For 11 crystals that contain tellurium, I calculated the band gaps with PBE0@PBE as implemented in GPAW 26.7.0. The results are collected in the following table. Prior to these calculations, the crystal structures were relaxed with PBEsol. Unlike the other columns, the mean atomic mass was not calculated but obtained from the formula.

```
crystal,structure,band gap (eV),mean atomic mass (u)
Li2Te,antifluorite,3.78,47.2
Sr4TeSe3,Pm-3m,3.56,89.4
Mg4TeSe2S,Pmm2,3.31,51.9
Zn4TeSe2S,Pmm2,2.78,72.4
Mg2Zn2Te2SeS,Pm,2.78,68.2
Mg4Cd4Te3SeS4,Imm2,2.49,71.1
Mg2Zn4Te3S3,P3m1,2.23,65.8
MgZnHg2Te4,I-4,1.91,125.2
LuTlTe2,R-3m,1.43,158.6
Pb3Te2Se,I4/mmm,1.34,159.3
Pb2TeS,C2,1.21,143.5
```

Of the crystals in the table, Li2Te has the largest band gap (3.78 eV) and Pb2TeS the smallest (1.21 eV). The band gap and the mean atomic mass mostly move in opposite directions in this table: a larger band gap usually goes with a lower mean atomic mass. This does not hold for Sr4TeSe3 and Mg2Zn4Te3S3. Although the band gap of Sr4TeSe3 is larger (3.56 eV compared with 2.23 eV), its mean atomic mass of 89.4 u is higher than the 65.8 u of Mg2Zn4Te3S3.